Crystals of space group Pbam: mean nearest-neighbour distance, formation energy and band gap

All 6 crystals of space group Pbam in the table were run through the unnamed plane-wave code with r2SCAN to obtain their mean nearest-neighbour distance, formation energy and band gap.

```
crystal    mean nearest-neighbour distance (Å)  formation energy (eV/atom)  band gap (eV)
Ca2Mn2O5                                  2.00                       -2.63            0.0
Ca2Ir2O5                                  2.06                       -1.75            0.0
Nb2Pd3S8                                  2.36                       -0.85            0.8
Nb2Pd3Se8                                 2.48                       -0.73            0.7
Sc2Pt3Si2                                 2.53                       -1.29            0.0
Nb2Pd3Te8                                 2.66                       -0.49            0.3
```

The series Nb2Pd3S8 0.8 eV, Nb2Pd3Se8 0.7 eV, Nb2Pd3Te8 0.3 eV changes one element down a group, and the band gap decreases at each step. Set side by side, formation energy and band gap mostly move in the same direction, a higher formation energy going with a larger band gap.

An exception is Nb2Pd3Te8 against Nb2Pd3S8. Its formation energy is higher (-0.49 eV/atom against -0.85 eV/atom), yet its band gap is smaller (0.3 eV against 0.8 eV). Those that contain niobium, 3 in number, average a band gap of 0.6 eV. For the other crystals the mean is 0.0 eV.